## A table of formation energy, minimum direct gap and mean nearest-neighbour distance for crystals of space group Cmmm

Collected here are 10 crystals of space group Cmmm together with their formation energy, minimum direct gap and mean nearest-neighbour distance, as calculated in the unnamed plane-wave code with r2SCAN.

| crystal | formation energy (eV/atom) | minimum direct gap (eV) | mean nearest-neighbour distance (Å) |
|---|---|---|---|
| Mg3ZnO4 | -2.61 | 4.237 | 2.10 |
| BaSrZr2O6 | -3.58 | 3.962 | 2.23 |
| Ba4Zr5PbO15 | -3.41 | 3.945 | 2.27 |
| NaLaZr2O6 | -3.42 | 3.550 | 2.18 |
| HfSnO4 | -2.81 | 3.049 | 2.07 |
| La4TeSO4 | -3.33 | 2.855 | 2.60 |
| ZrGe3O8 | -2.20 | 2.657 | 1.91 |
| TaBiO4 | -2.23 | 2.136 | 2.04 |
| Mg3ZnSe4 | -1.21 | 1.192 | 2.70 |
| AuBiF4 | -1.67 | 0.831 | 2.28 |

Among these crystals, AuBiF4 has the smallest minimum direct gap, 0.831 eV, and Mg3ZnO4 the largest, 4.237 eV. On the whole, the formation energy is lower where the minimum direct gap is larger, although the rule is not strict. Mg3ZnO4 and NaLaZr2O6 provide a counterexample. The minimum direct gap of Mg3ZnO4 is larger (4.237 eV against 3.550 eV), but the formation energy of Mg3ZnO4 is higher (-2.61 eV/atom against -3.42 eV/atom).